The table below gives the net spin moment per atom and degree of spin polarisation near the Fermi level of 16 crystals that contain manganese, calculated with r2SCAN in the unnamed plane-wave code. Structural relaxation was carried out separately, with PBEsol, before the present calculations were run. Of the quantities tabulated, only the mean atomic mass is obtained from the formula rather than calculated.

```
crystal               net moment per atom (μB)  degree of spin polarisation (%)  mean atomic mass (u)
MgMnMo2N4 (P-3m1)                         0.39                               22                  40.9
Ba2VMnO6 (P4/mmm)                         0.40                               70                  47.7
MnGaCu2Te4 (I-4)                          0.50                               95                  95.3
VMnB2 (Amm2)                              0.50                               31                  31.9
ScMnBC (P4mm)                             0.63                                9                  30.7
NbMnB (Fmmm)                              0.73                                8                  52.9
MnCdBi2 (P4/nmm)                          0.94                               23                 146.3
MnCuTe2 (P4/mmm)                          1.09                               17                  93.4
Ba2Mn3As2O2 (I4/mmm)                      1.10                               24                  69.0
Mn2GaCo4Sn (R-3m)                         1.20                               23                  66.8
Mn2GaCo4Pb (R-3m)                         1.23                                6                  77.8
CaMnAsBr (Pmm2)                           1.25                               20                  62.5
Mn2Ni3Pt3 (P4mm)                          1.33                               19                 108.9
Mn3BN3 (P4/mmm)                           1.53                               26                  31.1
Mn2Fe3 (Fmmm)                             1.75                               57                  55.5
Mn2Fe2Co (C2/m)                           1.96                               49                  56.1
```

The mean atomic mass and the degree of spin polarisation near the Fermi level do not appear to be related in any consistent way here. Of the crystals listed, MnGaCu2Te4 has the highest degree of spin polarisation near the Fermi level, at 95 %, and Mn2GaCo4Pb the lowest degree of spin polarisation near the Fermi level, at 6 %. Calculations of this kind do not show whether all of these crystals can be made, and some exist only on paper.